We calculate the densities of states near the Fermi level of 6 crystals of space group I4/mmm. We use optB88-vdW and run the calculations in CP2K. The table below shows the results. PBEsol provides the relaxed structures. The calculations here start from them. The mean atomic mass is not a calculated result. It follows from the formula alone.

\begin{tabular}{lrr}
\hline
crystal & mean atomic mass (u) & DOS within 0.2 eV of the Fermi level (states/eV per atom) \\
\hline
Ti2W & 93 & 1.7 \\
Ti2NbN3 & 38 & 0.4 \\
Ti3CN2 & 31 & 0.4 \\
Zr3CN2 & 52 & 0.3 \\
Zr2TiC3 & 44 & 0.1 \\
WSi2 & 80 & 0.1 \\
\hline
\end{tabular}

The density of states near the Fermi level neither rises nor falls in any clear way with the mean atomic mass here.